What follows is a table of 20 films that contain zinc. The mean nearest-neighbour distance, ionisation energy, band gap and surface energy given for each were calculated in VASP 6.6.1 with r2SCAN.

| crystal | crystal structure | film | mean nearest-neighbour distance (Å) | ionisation energy (eV) | band gap (eV) | surface energy (J/m²) |
|---|---|---|---|---|---|---|
| ZnSi2SnO6(001) | C2/c | 5.1 Å | 1.686 | 7.1 | 4.485 | 0.69 |
| ZnSnO3(0001) | R-3 | 18.7 Å | 2.006 | 7.0 | 2.395 | 0.56 |
| MgZnSe2(110) | I-42d | 4.1 Å | 2.402 | 6.4 | 3.306 | 0.40 |
| CdZnS2(11-20) | P3m1 | 5.9 Å | 2.335 | 6.3 | 2.703 | 0.43 |
| ZnS(110) | zinc blende | 5.7 Å | 2.275 | 6.2 | 2.865 | 0.59 |
| ZnHgSeS(11-20) | P3m1 | 8.1 Å | 2.373 | 6.1 | 1.742 | 0.26 |
| MgZnTe2(11-20) | P3m1 | 6.6 Å | 2.641 | 5.8 | 2.669 | 0.32 |
| ZnHgTeS(11-20) | P3m1 | 6.5 Å | 2.407 | 5.8 | 1.764 | 0.23 |
| Mg3ZnCd2Te6(010) | Cm | 13.6 Å | 2.723 | 5.8 | 2.265 | 0.33 |
| ZnCdTeSe(11-20) | R3m | 8.6 Å | 2.514 | 5.7 | 1.920 | 0.33 |
| ZnSiN2(100) | Pna2_1 | 13.1 Å | 1.771 | 5.7 | 2.480 | 2.16 |
| ZnTe(110) | zinc blende | 4.3 Å | 2.568 | 5.6 | 2.722 | 0.26 |
| MgZnCd3Te5(11-20) | R3m | 6.8 Å | 2.727 | 5.6 | 2.123 | 0.31 |
| ZnCd4Te4Se(11-20) | R3m | 6.7 Å | 2.685 | 5.6 | 1.881 | 0.29 |
| ZnGeN2(11-20) | R3m | 8.0 Å | 1.846 | 5.6 | 0.592 | 1.35 |
| Mg5ZnO6(100) | C2/m | 12.7 Å | 2.093 | 5.2 | 3.825 | 1.08 |
| ZnAsS(010) | Pnma | 3.7 Å | 2.292 | 5.2 | 1.234 | 0.34 |
| Mg4ZnO5(100) | C2/m | 8.6 Å | 1.957 | 4.5 | 0.465 | 3.35 |
| LaZnSbO(100) | P4/nmm | 6.3 Å | 2.459 | 2.9 | 0.350 | 0.79 |
| Ca2ZnN2(100) | I4/mmm | 3.6 Å | 1.979 | 1.9 | 0.562 | 1.01 |

As a broad tendency, the crystals with the larger mean nearest-neighbour distance are those with the lower surface energy, but the tendency admits exceptions. Exceptions exist, and Mg3ZnCd2Te6(010) and ZnHgTeS(11-20) provide one. Although Mg3ZnCd2Te6(010) has the larger mean nearest-neighbour distance of the two, 2.723 Å against 2.407 Å, its surface energy of 0.33 J/m² is higher than that of ZnHgTeS(11-20), 0.23 J/m². The mean nearest-neighbour distance spans a range from 1.686 Å for ZnSi2SnO6(001) up to 2.727 Å for MgZnCd3Te5(11-20).